# A comparison of basal-plane product of resistivity and mean free path and elastic constant C11 in crystals that contain nickel

For this report, 9 crystals that contain nickel were studied. Their basal-plane product of resistivity and mean free path and elastic constant C11, as calculated with PBE in VASP, are shown in the table.

```
crystal,basal-plane product of resistivity and mean free path (×10⁻¹⁶ Ω m²),C11 (GPa)
NiRu2 (CdI2 type),3.971,477.7
NiPd (P-3m1),5.593,248.9
FeCoNi (I4mm),6.040,303.0
AlNi (R-3m),7.764,218.6
Al3Ni2Rh (P-3m1),8.490,284.8
NiCuSn (I4/mmm),8.677,147.5
MnNi (P4/mmm),9.871,150.4
AlNiAgPt (P4mm),10.861,164.5
Al3NiPt (P3m1),13.627,227.6
```

NiRu2 has the highest elastic constant C11 in the table (477.7 GPa), while the lowest elastic constant C11 belongs to NiCuSn (147.5 GPa). On the whole, the elastic constant C11 tends to be lower where the basal-plane product of resistivity and mean free path is larger. Al3NiPt and NiCuSn go against this tendency. Al3NiPt has the larger basal-plane product of resistivity and mean free path of the two (13.627 ×10⁻¹⁶ Ω m² against 8.677 ×10⁻¹⁶ Ω m²), but its elastic constant C11 (227.6 GPa) is higher than that of NiCuSn (147.5 GPa).